## Calculated density of states near the Fermi level and work function for a set of films with (11-20) faces

The table below lists the density of states near the Fermi level and work function of 13 films with (11-20) faces. All values were calculated with PBEsol in VASP 6.6.1. The calculations rest on crystal structures obtained beforehand by relaxation with PBE.

| crystal | crystal structure | film | DOS within 0.2 eV of the Fermi level (states/eV per atom) | work function (eV) |
|---|---|---|---|---|
| Be(11-20) | hcp | 13.6 Å | 0.083 | 4.0 |
| Si4Ge2SnC3(11-20) | R3m | 5.3 Å | 0.231 | 4.5 |
| Si2GeC(11-20) | R3m | 6.8 Å | 0.300 | 4.5 |
| Ca2N(11-20) | – | 9 Å, Ca at the surface | 0.345 | 2.4 |
| Al3Ir(11-20) | P6_3/mmc | 6.4 Å | 0.350 | 4.6 |
| PtTeSe(11-20) | P3m1 | 9.8 Å | 0.385 | 5.0 |
| CaAlSi(11-20) | P-6m2 | 10.5 Å | 0.467 | 4.1 |
| NaSn2As2(11-20) | R-3m | 4.1 Å | 0.467 | 4.3 |
| CuAuSn2(11-20) | P-3m1 | 4.3 Å | 0.600 | 4.5 |
| CoNiAs2(11-20) | P-3m1 | 5.4 Å | 0.805 | 4.9 |
| CaGa2(11-20) | P6/mmm | 8.6 Å | 0.825 | 4.0 |
| HfSi(11-20) | NiAs type | 5.6 Å | 1.075 | 4.2 |
| NiPd(11-20) | R-3m | 8.1 Å | 1.769 | 4.8 |

The values given here reveal no systematic dependence of the work function on the density of states near the Fermi level. The crystals Ca2N(11-20) and Al3Ir(11-20) are almost equal in density of states near the Fermi level (0.345 states/eV per atom and 0.350 states/eV per atom) but distinctly different in work function (2.4 eV and 4.6 eV). The values of the density of states near the Fermi level span the interval between 0.083 states/eV per atom, found for Be(11-20), and 1.769 states/eV per atom, found for NiPd(11-20).